Take 15 films that contain titanium. Their mean nearest-neighbour distance, density of states near the Fermi level and work function, as listed below, were obtained from PBEsol calculations in the unnamed plane-wave code.

| crystal | crystal structure | film | mean nearest-neighbour distance (Å) | DOS within 0.2 eV of the Fermi level (states/eV per atom) | work function (eV) |
|---|---|---|---|---|---|
| TiTa2NbO8(010) | Imm2 | 3.4 Å | 1.95 | 0.41 | 5.125 |
| TiGa3(111) | Cu3Au type | 6.8 Å | 2.72 | 0.55 | 4.515 |
| TiPdGe(10-10) | P-62m | 18.9 Å | 2.54 | 0.51 | 4.412 |
| Ti4Al3(0001) | P6_3/m | 11.2 Å | 2.71 | 1.02 | 4.371 |
| MgTi(110) | CsCl type | 7.1 Å | 2.79 | 1.72 | 4.199 |
| TiAu(110) | Pmma | 7.3 Å | 2.68 | 1.08 | 4.139 |
| ZrTi2NbSi4(100) | – | 10 Å, Nb at the surface | 2.55 | 0.54 | 4.064 |
| Ti5Pb2Sb8(101) | – | 11 Å, Pb at the surface | 2.78 | 0.66 | 3.978 |
| Ti4C3N(11-20) | R-3m | 7.6 Å | 2.06 | 0.34 | 3.906 |
| TiNbCN(010) | C2/m | 4.6 Å | 2.09 | 0.46 | 3.865 |
| Zr3Ti3SiGe2(10-10) | P-62m | 12.1 Å | 2.64 | 0.90 | 3.644 |
| ZrTiSi4(110) | F222 | 4.3 Å | 2.46 | 0.44 | 3.600 |
| Ti2BC(100) | P2_1/m | 8.7 Å | 2.00 | 0.35 | 3.200 |
| HfTi3N4(010) | C2/m | 7.6 Å | 2.02 | 0.55 | 3.158 |
| ZrTiNbN3(010) | Imm2 | 8.8 Å | 2.13 | 0.39 | 2.713 |

In the table, MgTi(110) has the largest mean nearest-neighbour distance. That value is 2.79 Å. At the other end sits TiTa2NbO8(010), with 1.95 Å. Put the mean nearest-neighbour distance next to the density of states near the Fermi level. Where the mean nearest-neighbour distance is larger, the density of states near the Fermi level is mostly higher as well.

Not every pair follows this. For ZrTiSi4(110), the mean nearest-neighbour distance is 2.46 Å, above the 2.02 Å of HfTi3N4(010). But the density of states near the Fermi level of ZrTiSi4(110) is 0.44 states/eV per atom, which is lower than the 0.55 states/eV per atom of HfTi3N4(010). Take MgTi(110) and Ti5Pb2Sb8(101). The mean nearest-neighbour distance barely differs, 2.79 Å versus 2.78 Å. The density of states near the Fermi level does differ, 1.72 states/eV per atom versus 0.66 states/eV per atom.